# Antimony-doped crystals that contain sulfur: change in volume per atom and distance to the site's neighbours

This exercise uses 14 antimony-doped crystals that contain sulfur. Their change in volume per atom and distance to the site's neighbours come from calculations with PBEsol in VASP 6.6.1.

| crystal | crystal structure | defect | change in volume (%) | mean distance to neighbours (Å) |
|---|---|---|---|---|
| Cd3Se2S | P-3m1 | Sb-doped, cell of 24 atoms | 2.828 | 2.867 |
| ZnS | zinc blende | Sb-doped, cell of 32 atoms | 2.438 | 2.526 |
| Zn6TeSeS4 | P3m1 | Sb-doped, cell of 36 atoms | 1.975 | 2.830 |
| MgCdSeS | P3m1 | Sb-doped, cell of 36 atoms | 1.934 | 2.781 |
| Zn2Hg2SeS3 | P3m1 | Sb-doped, cell of 32 atoms | 1.806 | 2.573 |
| BaPbS2 | R-3m | Sb-doped, cell of 28 atoms | 1.776 | 3.208 |
| Mg2Zn2SeS3 | P3m1 | Sb-doped, +1.6% biaxial strain in the (0001) plane, cell of 32 atoms | 1.311 | 2.572 |
| Sn2PbS3 | P-3m1 | Sb-doped, cell of 24 atoms | 0.774 | 2.835 |
| Pb3SeS2 | P2/m | Sb-doped, cell of 24 atoms | 0.360 | 3.037 |
| TiSnS4 | Imma | Sb-doped, cell of 36 atoms | 0.280 | 2.565 |
| SnSeS | C2 | Sb-doped, cell of 24 atoms | -0.187 | 2.709 |
| Zn2TeS | R3m | Sb-doped, cell of 28 atoms | -0.464 | 2.532 |
| Pb5Se4S | R-3m | Sb-doped, cell of 30 atoms | -0.703 | 2.912 |
| Te2S | C2 | Sb-doped, cell of 24 atoms | -1.239 | 2.553 |

The change in volume per atom ranges from -1.239 % for Sb-doped Te2S to 2.828 % for Sb-doped Cd3Se2S. The change in volume per atom and the distance to the site's neighbours show no clear relation in this table. A similar change in volume per atom does not mean a similar distance to the site's neighbours. Sb-doped Zn2Hg2SeS3 and Sb-doped BaPbS2 show this. Their change in volume per atom values are 1.806 % and 1.776 %. Their distance to the site's neighbours values are 2.573 Å and 3.208 Å.